**Values of band gap and mean nearest-neighbour distance for a set of crystals that contain oxygen**

For 10 crystals that contain oxygen, I calculated the band gap and mean nearest-neighbour distance with PBE in VASP, and the results are in the table below. As for the mean atomic mass, that is taken from the formula rather than calculated.

| crystal | band gap (eV) | mean atomic mass (u) | mean nearest-neighbour distance (Å) |
|---|---|---|---|
| ZnCdNiO3 (Imm2) | 0.0 | 47.4 | 2.020 |
| Nb2VSbO10 (Pm) | 0.8 | 37.0 | 1.873 |
| Fe2SnPbO6 (P4/mmm) | 0.0 | 53.4 | 2.081 |
| SrCaTiFeO6 (F-43m) | 0.0 | 32.7 | 2.054 |
| SrCaHfRuO6 (F-43m) | 0.0 | 50.3 | 2.157 |
| MnGeO3 (R-3) | 0.9 | 35.1 | 1.951 |
| SiTeO4 (Cmmm) | 0.3 | 36.6 | 1.881 |
| LaAlO3 (P6_3/mmc) | 3.3 | 42.8 | 1.980 |
| K2La2Sb2O (Imm2) | 0.0 | 87.9 | 2.817 |
| TiGeO4 (P-6m2) | 3.8 | 30.7 | 1.778 |

Where the band gap is larger, the mean nearest-neighbour distance tends to be smaller. LaAlO3 doesn't follow this. Its band gap is larger than that of Nb2VSbO10 (3.3 eV against 0.8 eV), yet its mean nearest-neighbour distance, 1.980 Å, is larger than the 1.873 Å of Nb2VSbO10. Compared with measurements, band gaps from PBE are usually on the small side.